## Calculated Fermi velocity and formation energy for crystals of three elements

The numbers below are calculated, not measured. They give Fermi velocity and formation energy for 6 crystals of three elements, from PBEsol runs in GPAW 26.7.0. The mean atomic mass isn't a calculated result. It follows from the formula.

| crystal | mean Fermi velocity (×10⁵ m/s) | mean atomic mass (u) | formation energy (eV/atom) |
|---|---|---|---|
| AlNiCu2 (Heusler) | 7.933 | 53.2 | −0.22 |
| ZrMoP2 (P-6m2) | 2.706 | 62.3 | −1.04 |
| Sc2CoSn (P4/mmm) | 4.063 | 66.9 | −0.50 |
| CuBiO2 (P4mm) | 5.261 | 76.1 | −0.73 |
| Cu2AuSn (Heusler) | 11.025 | 110.7 | −0.01 |
| Ta2NbIr (Heusler) | 3.561 | 161.8 | −0.39 |

The highest Fermi velocity in the table belongs to Cu2AuSn (11.025 ×10⁵ m/s). The lowest belongs to ZrMoP2 (2.706 ×10⁵ m/s). Fermi velocity and formation energy tend to go together. Where the Fermi velocity is higher, the formation energy is usually higher too. CuBiO2 and Ta2NbIr go against this. CuBiO2 has the higher Fermi velocity of the two (5.261 ×10⁵ m/s against 3.561 ×10⁵ m/s), but its formation energy is lower: −0.73 eV/atom against −0.39 eV/atom. The 3 crystals that contain copper have a mean Fermi velocity of 8.073 ×10⁵ m/s. The others average 3.443 ×10⁵ m/s.